# Calculated change in volume per atom, distance to the site's neighbours and maximum gap near the Fermi level for point defects in crystals that contain nitrogen

The table below lists change in volume per atom, distance to the site's neighbours and maximum gap near the Fermi level for 7 point defects in crystals that contain nitrogen, calculated with LDA in VASP.

```json
[
  {"crystal": "Ga5InN6", "crystal structure": "P3m1", "defect": "5.56% C", "change in volume (%)": 0.5, "mean distance to neighbours (Å)": 1.949, "max. gap near the Fermi level (eV)": 1.1},
  {"crystal": "Ge3N4", "crystal structure": "P6_3/m", "defect": "12.5% O", "change in volume (%)": 3.7, "mean distance to neighbours (Å)": 1.937, "max. gap near the Fermi level (eV)": 1.2},
  {"crystal": "BN", "crystal structure": "I-4m2", "defect": "S-doped, −2% biaxial strain in the (001) plane, cell of 32 atoms", "change in volume (%)": 2.9, "mean distance to neighbours (Å)": 1.780, "max. gap near the Fermi level (eV)": 3.4},
  {"crystal": "CuAsN2", "crystal structure": "I-42d", "defect": "Si-doped, cell of 32 atoms", "change in volume (%)": -1.4, "mean distance to neighbours (Å)": 1.744, "max. gap near the Fermi level (eV)": 0.3},
  {"crystal": "GaN", "crystal structure": "Cmc2_1", "defect": "6.25% C, +1.2% biaxial strain in the (11-20) plane", "change in volume (%)": -0.1, "mean distance to neighbours (Å)": 1.943, "max. gap near the Fermi level (eV)": 1.9},
  {"crystal": "GaAlN2", "crystal structure": "P3m1", "defect": "25% Sn", "change in volume (%)": 5.1, "mean distance to neighbours (Å)": 2.170, "max. gap near the Fermi level (eV)": 0.9},
  {"crystal": "Si5GeN8", "crystal structure": "Pm", "defect": "O-doped, cell of 42 atoms", "change in volume (%)": 0.6, "mean distance to neighbours (Å)": 1.793, "max. gap near the Fermi level (eV)": 3.9}
]
```

The largest maximum gap near the Fermi level in the table is that of O-doped Si5GeN8, at 3.9 eV, and the smallest is that of Si-doped CuAsN2, at 0.3 eV. Within this set, the maximum gap near the Fermi level gives no clear indication of the distance to the site's neighbours.